### Computed maximum shift of a host atom and density of states near the Fermi level for a set of point defects in crystals that contain tantalum

Using the unnamed code, we computed the maximum shift of a host atom and density of states near the Fermi level of 18 point defects in crystals that contain tantalum at the PBE+D3(BJ) level. The results are listed in the table.

| crystal | crystal structure | defect | max. shift of a host atom (Å) | DOS within 0.4 eV of the Fermi level (states/eV per atom) |
|---|---|---|---|---|
| TaWMo2S8 | Imm2 | S vacancy (site 2 of 4), cell of 23 atoms | 0.04 | 0.312 |
| TaMoSeS3 | P3m1 | S vacancy (site 2 of 3), cell of 23 atoms | 0.05 | 0.419 |
| TaMo3Se2S6 | Pm | S vacancy (site 5 of 6), cell of 23 atoms | 0.06 | 0.349 |
| TaPt3Se6S2 | Pm | S vacancy (next to 3 Pt), cell of 35 atoms | 0.07 | 0.327 |
| TaWS4 | Cm | S vacancy (site 1 of 4), cell of 35 atoms | 0.07 | 0.430 |
| HfTaSeS3 | P3m1 | S vacancy (site 1 of 3), cell of 23 atoms | 0.08 | 0.344 |
| TaMoS4 | P-6m2 | S-on-Mo antisite, cell of 24 atoms | 0.08 | 0.454 |
| TiTaSe4 | P-6m2 | Ti-on-Ta antisite, cell of 24 atoms | 0.08 | 0.569 |
| TaWSe3S | P3m1 | Cu interstitial, cell of 25 atoms | 0.12 | 0.279 |
| TaW3Te2S6 | P3m1 | Te-on-S antisite (site 3 of 6), cell of 36 atoms | 0.16 | 0.236 |
| TaSn2S6 | P-3m1 | Sn-on-S antisite (site 1 of 3), cell of 36 atoms | 0.18 | 0.284 |
| TiTaMo2S8 | Pmm2 | S-on-Mo antisite (site 1 of 2), cell of 24 atoms | 0.19 | 0.459 |
| TaMoSe2S2 | P-6m2 | Cu interstitial, cell of 25 atoms | 0.24 | 0.268 |
| Hf3TaTeSe7 | P3m1 | Se vacancy (site 7 of 7), cell of 35 atoms | 0.29 | 0.404 |
| TaNb3Se4S4 | P3m1 | S interstitial, cell of 37 atoms | 0.30 | 0.564 |
| TaW2SnSe3S5 | P3m1 | Se vacancy (next to 3 Ta), cell of 47 atoms | 0.37 | 0.258 |
| TaSnS4 | P2/m | S vacancy (next to 2 Sn and 1 Ta), cell of 23 atoms | 0.46 | 0.267 |
| Ta3NbSeS7 | P3m1 | S vacancy (site 5 of 7), cell of 35 atoms | 0.56 | 0.591 |

Values of the maximum shift of a host atom span the interval between 0.04 Å, found for the S vacancy in TaWMo2S8, and 0.56 Å, found for the S vacancy in Ta3NbSeS7. Within this set, the density of states near the Fermi level and the maximum shift of a host atom show no clear relation to each other.